We report the minimum direct gap, ionisation energy and electron affinity of 6 films with (10-10) faces. Every value results from a calculation with PBE0@PBE in GPAW 26.7.0. We relax all crystal structures with PBE before these calculations.

```
crystal      crystal structure    film  minimum direct gap (eV)  ionisation energy (eV)  electron affinity (eV)
ZnO(10-10)            wurtzite   8.5 Å                      3.4                     7.8                     4.4
GaN(10-10)            wurtzite  11.2 Å                      3.3                     6.9                     3.6
CdS(10-10)            wurtzite   7.3 Å                      3.2                     7.0                     3.8
ZnTe(10-10)           wurtzite  11.3 Å                      3.1                     6.1                     3.0
CdTe(10-10)           wurtzite  12.1 Å                      2.5                     6.1                     3.6
GaAs(10-10)           wurtzite   7.0 Å                      2.5                     5.7                     3.3
```

The ionisation energy and the minimum direct gap follow a common trend: where the ionisation energy is higher, the minimum direct gap is usually larger too. The trend does not hold for CdS(10-10) and GaN(10-10). Although the ionisation energy of CdS(10-10) is higher (7.0 eV against 6.9 eV), its minimum direct gap is smaller (3.2 eV against 3.3 eV). The highest ionisation energy belongs to ZnO(10-10) (7.8 eV) and the lowest ionisation energy to GaAs(10-10) (5.7 eV).